Each of the 16 films with (001) faces in this table has its density of states near the Fermi level and net spin moment per atom from a PBEsol calculation run in SIESTA. The atomic positions and cell shapes were taken from PBE relaxations done beforehand.

| crystal | crystal structure | film | DOS within 0.2 eV of the Fermi level (states/eV per atom) | net moment per atom (μB) |
|---|---|---|---|---|
| Ni3Pd2(001) | C2/m | 5.5 Å | 1.6 | 0.597 |
| Fe(001) | bcc | 8.5 Å | 1.0 | 2.688 |
| CrMoSiGe(001) | P2_1 | 4.8 Å | 0.7 | 0.374 |
| Ni(001) | fcc | 3.5 Å | 1.8 | 0.725 |
| Fe2Co(001) | – | 12 Å, Fe at the surface | 0.8 | 2.359 |
| Co2Ni2AuPt(001) | – | 13 Å, Au at the surface | 1.3 | 0.896 |
| AlCo2Ni2Pt(001) | – | 13 Å, Al at the surface | 1.2 | 0.755 |
| MnCu5(001) | P2/m | 19.0 Å | 0.4 | 0.627 |
| ZrTiCu2(001) | – | 12 Å, Zr at the surface | 1.0 | 0.000 |
| FeB(001) | Pnma | 6.0 Å | 0.6 | 0.907 |
| FeGe(001) | P2_13 | 9.3 Å | 0.9 | 0.846 |
| Cr3Se4(001) | C2/m | 11.4 Å | 0.4 | 1.429 |
| Mn3Cu2O5(001) | – | 11 Å, Cu at the surface | 0.4 | 1.315 |
| Cr3Fe2B5(001) | – | 7 Å, Fe at the surface | 0.7 | 0.378 |
| Fe2N(001) | Pbcn | 7.1 Å | 1.0 | 1.204 |
| MnGe(001) | P2_13 | 7.1 Å | 0.7 | 1.231 |

At the top stands Fe(001), whose net spin moment per atom of 2.688 μB is the largest in the table. At the other end lies ZrTiCu2(001), at 0.000 μB. There is no obvious trend linking density of states near the Fermi level to net spin moment per atom among these crystals.